This table gives calculated Young's modulus, band gap, elastic constant C44 and elastic constant C12 for 8 crystals that contain chlorine. The method is vdW-DF-C09, and the program is SIESTA.

```
crystal            Young's modulus (GPa)  band gap (eV)  C44 (GPa)  C12 (GPa)
HgCl2 (R-3m)                          27            2.2          8       28.5
Cs2ClF (P4/mbm)                       31            5.2         10       13.6
CdCl2 (R-3m)                          31            3.4          9       22.6
MgCl2 (CdI2 type)                     41            5.5          9       18.9
CaCl2 (R-3m)                          29            5.0         12       18.2
MnCl2 (R-3m)                          38            1.4          9       24.0
ZnCl2 (R-3m)                          47            4.4         11       28.3
CdCl2 (CdI2 type)                     32            3.6          9       21.8
```

The band gap ranges from 1.4 eV for MnCl2 to 5.5 eV for MgCl2. There is a tendency for the elastic constant C12 to be lower in crystals whose band gap is larger. ZnCl2 and CdCl2 (R-3m) go against the tendency. With 4.4 eV against 3.4 eV, the band gap of ZnCl2 is larger, while its elastic constant C12, 28.3 GPa, is higher than that of CdCl2 (R-3m), 22.6 GPa. The band gap drops step by step along ZnCl2 4.4 eV, CdCl2 (R-3m) 3.4 eV, HgCl2 2.2 eV, where a single element moves down its group.